## Band gap and mean nearest-neighbour distance of single layers that contain sulfur

WC calculations with GPAW were performed for 15 single layers that contain sulfur, and the resulting band gap and mean nearest-neighbour distance are given in the table.

| crystal | band gap (eV) | mean nearest-neighbour distance (Å) |
|---|---|---|
| ZrTiSn2Se4S4 | 0.00 | 2.52 |
| HfTeS | 0.00 | 2.65 |
| Zn2SeS | 0.00 | 2.46 |
| SbAsS3 | 0.79 | 2.60 |
| TiSn2Se3S3 | 0.00 | 2.52 |
| Al2TeS | 0.97 | 2.49 |
| Al6Te3Se2S | 1.33 | 2.51 |
| Ta2Sn2Se7S | 0.00 | 2.57 |
| ReMoS4 | 0.00 | 2.38 |
| Sn2SeS | 0.83 | 2.62 |
| WTeS | 1.32 | 2.52 |
| ReSeS | 0.00 | 2.43 |
| Al6Te3SeS2 | 1.16 | 2.50 |
| PtTeS | 0.00 | 2.52 |
| Fe4SeS3 | 0.00 | 2.17 |

The mean nearest-neighbour distances range from 2.17 Å for Fe4SeS3 to 2.65 Å for HfTeS. For the crystals considered here, mean nearest-neighbour distance and band gap vary largely independently of each other. A close match in mean nearest-neighbour distance between ZrTiSn2Se4S4 (2.52 Å) and Al6Te3Se2S (2.51 Å) is not reflected in the band gap, which amounts to 0.00 eV and 1.33 eV, respectively.